The distance to the site's neighbours and change in volume per atom of point defects in crystals that contain sulfur

Here are 8 point defects in crystals that contain sulfur with their distance to the site's neighbours and change in volume per atom. None of these numbers were measured. They come from vdW-DF3-opt2 calculations run in Quantum ESPRESSO 7.5.

| crystal | crystal structure | defect | mean distance to neighbours (Å) | change in volume (%) |
|---|---|---|---|---|
| HfS3 | P2_1/m | I-doped, cell of 32 atoms | 2.8841 | 1.25 |
| Ge8Se7S | Pm | I-doped, cell of 32 atoms | 3.0026 | 0.86 |
| Bi3Te2S | P-3m1 | Sb-doped, cell of 36 atoms | 3.1135 | −0.40 |
| Zn5Cd2Se2S5 | R3m | 25% Sb | 2.6813 | 1.24 |
| SnS2 | I4_1/amd | Pb-doped, cell of 24 atoms | 2.6923 | 1.40 |
| HfPtSn2S8 | P3m1 | Se-doped, cell of 36 atoms | 2.6894 | 0.63 |
| PtS2 | CdI2 type | 8.33% Sb | 2.6318 | 0.78 |
| CuInS2 | I-42d | As-doped, cell of 32 atoms | 2.4729 | 0.77 |

Pb-doped SnS2 has the largest change in volume per atom in the table, at 1.40 %. Sb-doped Bi3Te2S has the smallest, at −0.40 %. In this set, the distance to the site's neighbours does not track the change in volume per atom. The two seem unrelated.